Density and mean nearest-neighbour distance of crystals of space group R3m

Calculations with PET-OMAD-S in UPET give the density and mean nearest-neighbour distance of the 12 crystals of space group R3m shown in the table. Mean atomic mass is fixed by the formula and needs no calculation.

| crystal | density (g/cm³) | mean atomic mass (u) | mean nearest-neighbour distance (Å) |
|---|---|---|---|
| Si2C3 | 3.2 | 18 | 1.7311 |
| AlGa4As3P2 | 4.5 | 59 | 2.3996 |
| GeSnPCl | 4.7 | 64 | 2.7179 |
| Si3Ge4Sn2C | 4.8 | 62 | 2.3695 |
| AlCdAsSe | 4.8 | 73 | 2.4806 |
| B2SbP | 5.0 | 44 | 2.0235 |
| Cd5SeS4 | 5.0 | 77 | 2.5322 |
| MgZn4Te5 | 5.3 | 92 | 2.6417 |
| AlGa2InSb4 | 5.3 | 96 | 2.6697 |
| AgBiTe2 | 6.5 | 143 | 2.8451 |
| ZrTaC2 | 8.3 | 74 | 2.0776 |
| Sn5Bi3 | 8.4 | 153 | 3.1056 |

Sn5Bi3 has the largest mean nearest-neighbour distance in the table, at 3.1056 Å, and Si2C3 the smallest, at 1.7311 Å. The mean atomic mass broadly follows the mean nearest-neighbour distance: crystals whose mean nearest-neighbour distance is larger mostly have a higher mean atomic mass. The tendency does not hold for GeSnPCl and Cd5SeS4: the mean nearest-neighbour distance of GeSnPCl is larger (2.7179 Å against 2.5322 Å), while its mean atomic mass is lower (64 u against 77 u). The tendency likewise fails for AlGa4As3P2 and ZrTaC2, since AlGa4As3P2 combines the larger mean nearest-neighbour distance, 2.3996 Å against 2.0776 Å, with a lower mean atomic mass, 59 u against 74 u.